## Crystals of space group F-43m: formation energy and volume per atom

For 9 crystals of space group F-43m, the formation energy and volume per atom were calculated with r2SCAN using VASP. The results are collected in the following table. Unlike the other columns, the mean atomic mass is derived from the formula alone and not from the calculations.

| crystal | mean atomic mass (u) | formation energy (eV/atom) | volume per atom (Å³) |
|---|---|---|---|
| CsKScAgCl6 | 53.8 | -2.045 | 28.01 |
| RbKNaInCl6 | 47.5 | -1.895 | 28.07 |
| RbKWCl6 | 57.9 | -1.544 | 26.66 |
| TiMnAlPt | 81.2 | -0.723 | 13.61 |
| LiMgPdSn | 64.1 | -0.610 | 16.82 |
| Li2GaAu | 70.1 | -0.549 | 14.64 |
| LiCd2Ge | 76.1 | -0.029 | 19.50 |
| TaAlCoAg | 93.7 | 0.073 | 14.78 |
| BaTiGaIr | 111.8 | 0.095 | 19.50 |

In general, the volume per atom is smaller where the mean atomic mass is higher. A counterexample is provided by BaTiGaIr and Li2GaAu. The former has the higher mean atomic mass, 111.8 u as opposed to 70.1 u, but the larger volume per atom, 19.50 Å³ as opposed to 14.64 Å³. Not all of these crystals need exist in practice. Calculations of this kind cannot show whether they can be made, and some exist only on paper.